Crystals of space group I4/mmm: calculated mean nearest-neighbour distances

For 8 crystals of space group I4/mmm I calculated the mean nearest-neighbour distances with r2SCAN+rVV10, running the calculations in VASP 6.6.1. The results are in the table that follows. The column for mean atomic mass needs no calculation. It follows from the formula of each crystal.

```json
[
  {"crystal": "TiH2", "mean nearest-neighbour distance (Å)": 1.906, "mean atomic mass (u)": 17},
  {"crystal": "LiCl", "mean nearest-neighbour distance (Å)": 2.445, "mean atomic mass (u)": 21},
  {"crystal": "YRh2Ge2", "mean nearest-neighbour distance (Å)": 2.583, "mean atomic mass (u)": 88},
  {"crystal": "WSi2", "mean nearest-neighbour distance (Å)": 2.588, "mean atomic mass (u)": 80},
  {"crystal": "TaSi2", "mean nearest-neighbour distance (Å)": 2.671, "mean atomic mass (u)": 79},
  {"crystal": "Nb", "mean nearest-neighbour distance (Å)": 2.730, "mean atomic mass (u)": 93},
  {"crystal": "TaW2", "mean nearest-neighbour distance (Å)": 2.744, "mean atomic mass (u)": 183},
  {"crystal": "PdBi2", "mean nearest-neighbour distance (Å)": 2.965, "mean atomic mass (u)": 175}
]
```

The largest mean nearest-neighbour distance in the table belongs to PdBi2, at 2.965 Å, and the smallest to TiH2, at 1.906 Å. On the whole, the mean nearest-neighbour distance is larger where the mean atomic mass is higher, though not in every case. The tendency does not hold for YRh2Ge2 and TaSi2. The mean atomic mass of YRh2Ge2 is 88 u and that of TaSi2 is 79 u, but the mean nearest-neighbour distance of YRh2Ge2, 2.583 Å, is smaller than the 2.671 Å of TaSi2.